### Calculated mean nearest-neighbour distance and density for crystals of space group Pm

This table holds calculated values of the mean nearest-neighbour distance and density for 15 crystals of space group Pm. The calculations were done in GPAW at the PBE level. The mean atomic mass follows from the formula and does not depend on the calculations.

```
crystal       mean nearest-neighbour distance (Å)  density (g/cm³)  mean atomic mass (u)
AlIn3Sb4                                     2.79              5.2                   107
Au3Pd3Sn2                                    2.77             13.2                   143
AlGaIn2As4                                   2.54              4.9                    78
ZrTi2MoSi4                                   2.51              5.3                    49
Pd3IrSi4                                     2.43              8.7                    78
Re3MoSb2S4                                   2.43              9.1                   103
Pt3IrSi4                                     2.43             12.2                   111
NiPtIr2Si4                                   2.40             10.9                    94
Si13Ge3                                      2.38              2.9                    36
Ni3PtSi3Ge                                   2.34              8.1                    66
Ni3IrSi4                                     2.33              7.7                    60
CoNi2PtSi4                                   2.32              7.7                    60
Si3Ge2PbC2                                   2.13              5.5                    58
Al2In2CdHgO8                                 2.02              6.7                    52
CoGeSnO4                                     1.93              4.4                    45
```

There is a general tendency for the mean atomic mass to be higher in crystals whose density is higher. An exception appears with Ni3PtSi3Ge and AlIn3Sb4. The mean atomic mass of Ni3PtSi3Ge is lower (66 u, against 107 u for AlIn3Sb4), even though Ni3PtSi3Ge has the higher density (8.1 g/cm³, against 5.2 g/cm³). Comparing AlIn3Sb4 with Ni3PtSi3Ge, we find the heavier atoms in AlIn3Sb4, but also the larger volume per atom: 34.48 Å³, compared with 13.45 Å³. The extra volume more than compensates, and that alone makes AlIn3Sb4 the less dense of the two. Al2In2CdHgO8 and AlGaIn2As4 form a further exception. The density of Al2In2CdHgO8 is higher (6.7 g/cm³ against 4.9 g/cm³ for AlGaIn2As4), while the mean atomic mass of Al2In2CdHgO8 is lower, with 52 u against 78 u. Why is AlGaIn2As4 less dense than Al2In2CdHgO8 when its atoms are heavier? Density is the mean atomic mass over the volume per atom, and the volume per atom of AlGaIn2As4 is 26.53 Å³, against 12.79 Å³ for Al2In2CdHgO8. The larger volume fully accounts for the lower density. The 4 crystals that contain iridium have a mean density of 9.9 g/cm³, while the others have a mean of 6.6 g/cm³.